### Calculated lattice parameter a and density of crystals of space group P2_13

This table gives calculated values of the lattice parameter a and density for 7 crystals of space group P2_13. The calculations were carried out with AM05 in SIESTA 5.4.2.

```
crystal,a (Å),density (g/cm³)
PdBiSe,6.476,9.644
PtBiSe,6.492,11.727
NiSi,4.463,6.484
RuSi,4.686,8.335
CoSi,4.383,6.862
NiBiSe,6.196,9.681
OsSi,4.734,13.670
```

A higher density usually goes together with a larger lattice parameter a in this table. The comparison of OsSi with PdBiSe runs against this pattern. Although OsSi has a higher density (13.670 g/cm³ versus 9.644 g/cm³), its lattice parameter a of 4.734 Å is smaller than that of PdBiSe (6.476 Å). Among the crystals in the table, OsSi has the highest density, at 13.670 g/cm³, and NiSi the lowest, at 6.484 g/cm³.